Calculated values of mean nearest-neighbour distance, density and formation energy for 11 crystals of two elements follow. Method: LAK. Program: VASP. The mean atomic mass is not calculated but follows from the formula.

| crystal | structure | mean nearest-neighbour distance (Å) | density (g/cm³) | mean atomic mass (u) | formation energy (eV/atom) |
|---|---|---|---|---|---|
| PtSn | NiAs type | 2.782 | 12.36 | 156.9 | −0.5450 |
| TiAu | P4/nmm | 2.752 | 11.54 | 122.4 | −0.4069 |
| GeSn | I-4m2 | 2.896 | 6.43 | 95.7 | 0.4336 |
| VMo3 | Immm | 2.728 | 8.97 | 84.7 | −0.0995 |
| Mo2N | R-3m | 2.172 | 9.21 | 68.6 | −0.2555 |
| Ti3Cu | Pm-3n | 2.598 | 5.35 | 51.8 | 0.0094 |
| NbAl3 | I4/mmm | 2.728 | 4.49 | 43.5 | −0.5047 |
| ZrO2 | P4_2/nmc | 2.079 | 5.84 | 41.1 | −3.8033 |
| CaSi2 | R-3m | 2.609 | 2.43 | 32.1 | −0.3392 |
| KO | P-62m | 2.101 | 2.56 | 27.5 | −1.2573 |
| LiCl | rock salt | 2.538 | 2.15 | 21.2 | −2.1469 |

The mean nearest-neighbour distance is largest for GeSn and smallest for ZrO2, at 2.896 Å and 2.079 Å. Crystals with a larger mean nearest-neighbour distance mostly have a higher mean atomic mass. CaSi2 and Mo2N run against the tendency. CaSi2 has the larger mean nearest-neighbour distance, 2.609 Å against 2.172 Å, yet the lower mean atomic mass, 32.1 u against 68.6 u. The same reversal holds for LiCl relative to ZrO2: a larger mean nearest-neighbour distance (2.538 Å against 2.079 Å) together with a lower mean atomic mass (21.2 u against 41.1 u). TiAu and NbAl3 are close in mean nearest-neighbour distance, at 2.752 Å and 2.728 Å, yet far apart in mean atomic mass, at 122.4 u and 43.5 u.